**Calculated substitution energy and change in volume per atom for a set of cadmium-doped crystals**

The table lists substitution energy and change in volume per atom for 11 cadmium-doped crystals, calculated at the PBEsol level with VASP 6.6.1.

```
crystal      crystal structure                      defect  substitution energy (eV)  change in volume (%)
CuAgHgGeTe4                I-4  Cd-doped, cell of 40 atoms                      -0.4                  0.00
AlCuTe2                   R-3m  Cd-doped, cell of 28 atoms                      -0.4                  2.19
Pd                         fcc  Cd-doped, cell of 27 atoms                      -1.1                  0.96
GaInAsP                    R3m  Cd-doped, cell of 28 atoms                       0.6                  0.69
InAuTe2                    R3m  Cd-doped, cell of 28 atoms                      -0.2                  1.50
GeSb2Te4                  R-3m  Cd-doped, cell of 28 atoms                      -0.3                 -0.64
Li3Mg2                    P3m1  Cd-doped, cell of 40 atoms                      -0.7                 -1.16
K2Hg2BiSb                P-6m2  Cd-doped, cell of 24 atoms                       0.0                  0.14
Y3InN4                    R-3m  Cd-doped, cell of 32 atoms                       5.5                 -0.35
AlIn4Sb4As                 R3m  Cd-doped, cell of 30 atoms                       0.5                 -0.52
TlMo3Te3                P6_3/m  Cd-doped, cell of 28 atoms                       0.7                 -0.44
```

Substitution energy and change in volume per atom show no clear relation in this table.

All defects are neutral. Their energies are for atom exchange with the pure elements.